# The ionisation energy and electron affinity of films that contain nitrogen

Calculated ionisation energy and electron affinity are given for 7 films that contain nitrogen. The calculations were done with RPBE in VASP. Before these calculations, the structures had been relaxed with PBEsol.

| crystal | crystal structure | film | ionisation energy (eV) | electron affinity (eV) |
|---|---|---|---|---|
| AlN(10-10) | wurtzite | 5.4 Å | 5.539 | 2.94 |
| Ta3N5(001) | Cmcm | 10.2 Å | 4.530 | 3.28 |
| ScAlN2(10-10) | R-3m | 5.3 Å | 4.338 | 3.86 |
| BN(110) | zinc blende | 8.9 Å | 6.508 | 4.15 |
| AlIn2P2N(11-20) | P3m1 | 7.7 Å | 5.244 | 4.23 |
| Si3N4(0001) | P6_3/m | 4.4 Å | 5.723 | 4.46 |
| AlBN2(010) | Pmn2_1 | 10.1 Å | 4.585 | 4.53 |

The ionisation energy and the electron affinity are not related in any clear way here. If only the 4 crystals that contain aluminium are taken, the mean ionisation energy is 4.926 eV. For the others, the mean is 5.587 eV. The ionisation energy ranges from 4.338 eV for ScAlN2(10-10) to 6.508 eV for BN(110).